Below we give the effective hole mass, band gap and formation energy for 6 crystals that contain nitrogen, as calculated with PBEsol in VASP.

```
crystal           hole mass (mₑ)  band gap (eV)  formation energy (eV/atom)
Ga3In2BN6 (P3m1)             0.4            0.7                      -0.234
GaIn2B3N6 (Cm)               0.6            1.4                      -0.322
Ga4InN5 (I-4m2)              0.3            1.0                      -0.472
Mg2Be4P3N (Cm)               0.4            0.6                      -0.508
Y2AlGa3N6 (P3m1)             0.6            1.0                      -0.803
Al2Ga3BN6 (P3m1)             1.1            2.8                      -0.906
```

A larger band gap mostly goes with a larger effective hole mass in this set. The trend does not hold for Ga4InN5 and Ga3In2BN6. Although the band gap of Ga4InN5 is larger (1.0 eV against 0.7 eV), its effective hole mass is smaller (0.3 mₑ against 0.4 mₑ).